What follows is a table of basal-plane thermal expansion coefficient at 300 K, minimum optical phonon frequency and elastic constant C33 for 6 crystals that contain gallium, all of it calculated with PET-OMAD-S in UPET.

| crystal | structure | basal-plane thermal expansion coefficient at 300 K (×10⁻⁶/K) | min. optical phonon at Γ (cm⁻¹) | C33 (GPa) |
|---|---|---|---|---|
| GaInP2 | R3m | 3 | 56.73 | 137 |
| Al3GaAs3P | R3m | 5 | 54.58 | 136 |
| Ga4SbAs2P | R3m | 7 | 41.77 | 128 |
| GaInO2 | R-3m | 8 | 62.26 | 356 |
| ScAlGaN3 | P3m1 | 9 | 140.64 | 490 |
| Ga3Ni2 | P-3m1 | 16 | 119.55 | 269 |

The minimum optical phonon frequency and the elastic constant C33 largely move in step: the higher the one, the higher the other, as a rule. Ga3Ni2 and GaInO2 break the pattern. With 119.55 cm⁻¹, Ga3Ni2 has the higher minimum optical phonon frequency (against 62.26 cm⁻¹ for GaInO2), while its elastic constant C33 of 269 GPa is lower than the 356 GPa of GaInO2.

Calculations like these cannot tell us whether all of these crystals can actually be made, and some of them exist only on paper.